This table collects the distance to the site's neighbours and change in volume per atom of 7 point defects in crystals that contain gallium. The values come from PBEsol+D3(BJ) calculations carried out in SIESTA.

```
crystal      crystal structure                                             defect  mean distance to neighbours (Å)  change in volume (%)
Al3Ga4SbAs6              I-4m2                                            16.7% C                            2.114                 -8.34
Ga2AsN                    P3m1                                           12.5% Ge                            2.372                 -0.54
AlGa3InAs5                Imm2                                             10% Si                            2.396                 -0.38
AlGa2Sb2As              Cmc2_1                                             25% Te                            2.724                  1.43
GaInSb2                   P3m1                                             25% Te                            2.743                  2.86
GaInTeSe                   R3m  14.3% I, −1.5% biaxial strain in the (0001) plane                            2.820                  0.22
GaInSe2                 Pmn2_1                                           12.5% Pb                            2.855                  0.09
```

Of all entries, GaInSb2 with 25% Te has the largest change in volume per atom, at 2.86 %. Al3Ga4SbAs6 with 16.7% C has the smallest, at -8.34 %. Where the distance to the site's neighbours is larger, the change in volume per atom is mostly larger too.

The trend does not hold for GaInSe2 with 12.5% Pb against AlGa2Sb2As with 25% Te. Although GaInSe2 with 12.5% Pb has a larger distance to the site's neighbours, 2.855 Å compared with 2.724 Å, its change in volume per atom of 0.09 % is smaller than the 1.43 % of AlGa2Sb2As with 25% Te. The 4 crystals that contain indium have a mean change in volume per atom of 0.70 %, against -2.48 % for the others.